For 11 crystals of space group P3m1, the table gives the density and volume per atom calculated with MACE-MPA-0 in MACE 0.3.16.

| crystal | density (g/cm³) | volume per atom (Å³) |
|---|---|---|
| AlB2SbP2 | 3.76 | 17.1 |
| Si8GeSn2C5 | 4.17 | 14.8 |
| Cd2PI | 4.87 | 32.7 |
| MgZn8CdSe10 | 4.87 | 24.7 |
| AlGa2InAs2N2 | 5.35 | 17.8 |
| Ti3Nb3Al2C4 | 5.52 | 13.2 |
| In2CO | 6.37 | 16.8 |
| CaZn5CdFe5 | 6.66 | 15.8 |
| GeSnPb4 | 7.48 | 37.8 |
| ZrTaNb2N4 | 9.60 | 11.1 |
| In2AgAuPd2 | 11.47 | 18.0 |

In these data, density and volume per atom do not appear to be related in any clear way. In these units, density in g/cm³ is 1.6605 times the mean atomic mass in u divided by the volume per atom in Å³.